This table holds calculated values of the mean nearest-neighbour distance, surface energy and work function for 8 films with (111) faces. The calculations were done in Quantum ESPRESSO at the PBE level.

| crystal | crystal structure | film | mean nearest-neighbour distance (Å) | surface energy (J/m²) | work function (eV) |
|---|---|---|---|---|---|
| LiCd(111) | Fd-3m | 7.8 Å | 2.78 | 0.6 | 3.0 |
| La3Ga(111) | Cu3Au type | 5.7 Å | 3.15 | 0.7 | 3.0 |
| In(111) | bcc | 8.8 Å | 3.24 | 0.3 | 3.8 |
| W(111) | bcc | 4.6 Å | 2.50 | 3.5 | 4.0 |
| Al(111) | fcc | 9.3 Å | 2.85 | 0.9 | 4.0 |
| Au(111) | bcc | 8.6 Å | 2.77 | 0.9 | 5.0 |
| Co(111) | fcc | 6.1 Å | 2.46 | 2.2 | 5.0 |
| NbIr3(111) | Cu3Au type | 6.8 Å | 2.71 | 2.6 | 5.1 |

There is a general tendency for the surface energy to be higher in crystals whose work function is larger. An exception appears with Au(111) and W(111). The surface energy of Au(111) is lower (0.9 J/m², against 3.5 J/m² for W(111)), even though Au(111) has the larger work function (5.0 eV, against 4.0 eV).